Below are the change in volume per atom and distance to the site's neighbours of 7 point defects in crystals that contain indium. All values come from MACE-MPA-0 calculations run in MACE 0.3.16.

```
crystal,crystal structure,defect,change in volume (%),mean distance to neighbours (Å)
In2AsP,P-4m2,25% Pb,4.8,2.784
GaInN2,P3m1,"Hg-doped, cell of 36 atoms",3.2,2.328
AlGa2In3N6,P3m1,"Cd-doped, cell of 36 atoms",2.6,2.277
TaInO4,P2/c,12.5% H,1.6,2.123
AlInAs2,P-4m2,"Te-doped, cell of 32 atoms",1.0,2.806
Ga2InAs2P,P3m1,12.5% Se,-0.2,2.673
Ba2MgInGe2,Pmm2,"Mn-doped, cell of 24 atoms",-1.2,2.532
```

Within this table, the change in volume per atom does not follow the distance to the site's neighbours in any clear way. The largest change in volume per atom in the table belongs to In2AsP with 25% Pb, at 4.8 %, and the smallest to Mn-doped Ba2MgInGe2, at −1.2 %. Although their distances to the site's neighbours are close (2.784 Å for In2AsP with 25% Pb, 2.806 Å for Te-doped AlInAs2), the change in volume per atom of In2AsP with 25% Pb is 4.8 % and that of Te-doped AlInAs2 is 1.0 %.